# Calculated volume per atom and minimum optical phonon frequency for crystals that contain gallium

The table lists the volume per atom and minimum optical phonon frequency of 8 crystals that contain gallium, calculated with PBE in Quantum ESPRESSO 7.5.

```
crystal            volume per atom (Å³)  min. optical phonon at Γ (cm⁻¹)
GaInB2N4 (P-42m)                   9.38                           176.00
YAlGaN3 (P2_1)                    13.10                           131.99
BaLaGaO4 (I4mm)                   14.58                            63.20
ScGaCu2O4 (P-3m1)                 12.20                            51.74
Ga3Ag2 (P-3m1)                    19.57                            45.51
Sc3GaN4 (Pmm2)                    13.00                           -76.73
YGaN2 (I4_1/amd)                  12.69                          -238.92
GaAlN2 (P-6m2)                    10.81                          -324.73
```

No clear trend links the minimum optical phonon frequency to the volume per atom across these crystals. In this table, imaginary frequencies carry a negative sign. Any such value indicates that the structure is not stable in its present form.